Volume per atom and density of states near the Fermi level for a set of crystals that contain molybdenum

Below are volume per atom and density of states near the Fermi level for 10 crystals that contain molybdenum, as obtained from calculations with PBE in SIESTA 5.4.2.

| crystal | structure | volume per atom (Å³) | DOS within 0.2 eV of the Fermi level (states/eV per atom) |
|---|---|---|---|
| Mo3Si5Ge | Cm | 14.005 | 0.099 |
| Ti3MoCN | Imm2 | 12.973 | 0.506 |
| TaMo2 | CdI2 type | 16.559 | 0.517 |
| AgMo | Cmme | 16.907 | 0.608 |
| TiMoC | I-4m2 | 13.047 | 0.609 |
| TaMoN | P3m1 | 13.045 | 0.636 |
| RuMoN2 | Pnnm | 9.996 | 0.786 |
| AgIrRuMo | P3m1 | 15.360 | 0.800 |
| TiMo | Cmmm | 16.014 | 1.219 |
| Ti2Co3Mo3 | Amm2 | 14.022 | 1.384 |

Sorting the entries by density of states near the Fermi level does not produce any clear trend in volume per atom.